Calculated mean nearest-neighbour distance, maximum zone-centre phonon frequency without LO shift and formation energy for crystals of space group P4mm

Calculated mean nearest-neighbour distance, maximum zone-centre phonon frequency without LO shift and formation energy for 12 crystals of space group P4mm are tabulated here. Method: MACE-MPA-0, program: MACE 0.3.16.

\begin{tabular}{lrrr}
\hline
crystal & mean nearest-neighbour distance (Å) & max. phonon at Γ, no LO shift (cm⁻¹) & formation energy (eV/atom) \\
\hline
TiTaNbRu9 & 2.737 & 196.6 & -0.164 \\
Al9AgIrRu & 2.676 & 325.6 & -0.261 \\
Mn2Ni3Pt3 & 2.593 & 243.4 & -0.252 \\
Co3NiPtRu5 & 2.582 & 214.5 & 0.172 \\
LiSnS3 & 2.496 & 348.5 & -0.322 \\
FeCo2Ni3 & 2.481 & 252.0 & -0.004 \\
Hf2Pt3Ir3B2 & 2.229 & 683.5 & -0.589 \\
ZrSnPb2O6 & 2.157 & 695.0 & -2.058 \\
MgCd2SnO4 & 2.155 & 583.2 & -1.407 \\
Zn2CdSnO4 & 2.093 & 528.4 & -1.129 \\
ZrRu2MoN2 & 2.088 & 525.7 & 0.183 \\
GdB5C & 1.797 & 1347.2 & -0.375 \\
\hline
\end{tabular}

Where the mean nearest-neighbour distance is larger, the maximum zone-centre phonon frequency without LO shift is lower in most cases. Hf2Pt3Ir3B2 and ZrRu2MoN2 run against this: Hf2Pt3Ir3B2 has the larger mean nearest-neighbour distance (2.229 Å against 2.088 Å), yet its maximum zone-centre phonon frequency without LO shift is higher, 683.5 cm⁻¹ against 525.7 cm⁻¹. Of all entries, TiTaNbRu9 has the largest mean nearest-neighbour distance at 2.737 Å, while GdB5C has the smallest at 1.797 Å.